Calculated ionisation energy, electron affinity and minimum direct gap for films that contain hydrogen

The table lists ionisation energy, electron affinity and minimum direct gap for 10 films that contain hydrogen, all calculated with LAK in VASP 6.6.1. For the structures, a prior PBEsol relaxation was used.

| crystal | crystal structure | film | ionisation energy (eV) | electron affinity (eV) | minimum direct gap (eV) |
|---|---|---|---|---|---|
| KH(110) | rock salt | 11.9 Å | 3.66 | 0.596 | 3.544 |
| LiH(110) | rock salt | 14.1 Å | 4.71 | 0.888 | 3.900 |
| BaHCl(100) | – | 9 Å, Ba at the surface | 5.11 | 0.954 | 4.169 |
| BaSrH2Cl2(100) | – | 9 Å, Sr at the surface | 5.91 | 1.357 | 4.615 |
| CsHClF(010) | Ima2 | 6.9 Å | 7.19 | 1.407 | 5.786 |
| BaCaH2Cl2(100) | – | 9 Å, Ca at the surface | 6.32 | 1.830 | 4.594 |
| Ca2HN(11-20) | P-3m1 | 10.4 Å | 2.74 | 1.891 | 0.960 |
| BaPbH2Cl2(100) | – | 9 Å, Pb at the surface | 5.15 | 2.506 | 2.752 |
| YHSe(11-20) | P-6m2 | 7.6 Å | 5.29 | 3.128 | 2.166 |
| Ge4H(0001) | – | 13 Å, H-capped, H at the surface | 4.53 | 3.677 | 0.849 |

Of all entries, CsHClF(010) comes out with the highest ionisation energy (7.19 eV) and Ca2HN(11-20) with the lowest ionisation energy (2.74 eV). Set side by side, ionisation energy and minimum direct gap mostly move in the same direction, a higher ionisation energy going with a larger minimum direct gap. An exception is YHSe(11-20) against LiH(110). Its ionisation energy is higher (5.29 eV against 4.71 eV), yet its minimum direct gap is smaller (2.166 eV against 3.900 eV). Mean ionisation energy: 5.94 eV for the 5 crystals that contain chlorine, 4.19 eV for all others.